# Density of states near the Fermi level and change in volume per atom in a set of point defects in crystals that contain aluminium

For 11 point defects in crystals that contain aluminium we calculated the density of states near the Fermi level and change in volume per atom with LDA, using VASP, and the results are collected in the following table.

```
crystal      crystal structure                      defect  DOS within 0.4 eV of the Fermi level (states/eV per atom)  change in volume (%)
MgAl2InSi2              Pmn2_1  Sb-doped, cell of 24 atoms                                                        0.3                   3.9
Ti4AlGeC2                P-6m2  In-doped, cell of 32 atoms                                                        0.4                   1.6
Al2In2Sb3As                R3m  Pb-doped, cell of 32 atoms                                                        0.1                   1.1
Al2Cu                   I4/mcm  Li-doped, cell of 24 atoms                                                        0.3                   0.5
Nb4AlRuC2                P-3m1                     8.33% B                                                        0.5                   0.3
Al7Pt3                   Im-3m                    3.57% Ge                                                        0.2                   0.1
MgAl2Ir                Heusler  Ag-doped, cell of 32 atoms                                                        0.3                   0.0
AlCu                      C2/m                      10% Ga                                                        0.2                   0.0
Al4CuRu                   R-3m                      25% Zn                                                        0.4                  −0.5
SrAlAg2Sb                 I4mm  Na-doped, cell of 25 atoms                                                        0.3                  −0.6
Al6NiAg2Pt                  Cm                    16.7% Si                                                        0.3                  −0.6
```

Sorting by density of states near the Fermi level leaves the change in volume per atom without a clear pattern.